Results for crystals that contain indium: transverse speed of sound, elastic constant C13 and density

What follows is a table of 8 crystals that contain indium together with their transverse speed of sound, elastic constant C13 and density, each value calculated with MACE-MPA-0 in MACE.

| crystal | transverse speed of sound (km/s) | C13 (GPa) | density (g/cm³) |
|---|---|---|---|
| AlInPt6 (P4/mmm) | 1.947 | 175 | 17.14 |
| LaInRh2Pb (I4mm) | 1.159 | 74 | 9.36 |
| V2InN (P6_3/mmc) | 2.631 | 73 | 7.42 |
| In4CoAu (R-3m) | 1.769 | 50 | 8.95 |
| In2SbP (P-4m2) | 1.935 | 41 | 5.09 |
| In2Ni (I4/mcm) | 2.032 | 41 | 8.45 |
| In4SiPb (R3m) | 0.838 | 31 | 6.79 |
| Ga2In3Sb5 (R3m) | 1.924 | 25 | 5.40 |

For most pairs of crystals in the table, the one whose density is higher also has the higher elastic constant C13. A counterexample appears with In4SiPb and In2SbP: with 6.79 g/cm³ against 5.09 g/cm³, In4SiPb has the higher density, and still its elastic constant C13 is lower, at 31 GPa compared with 41 GPa. The highest density in this set belongs to AlInPt6 (17.14 g/cm³), and the lowest density belongs to In2SbP (5.09 g/cm³).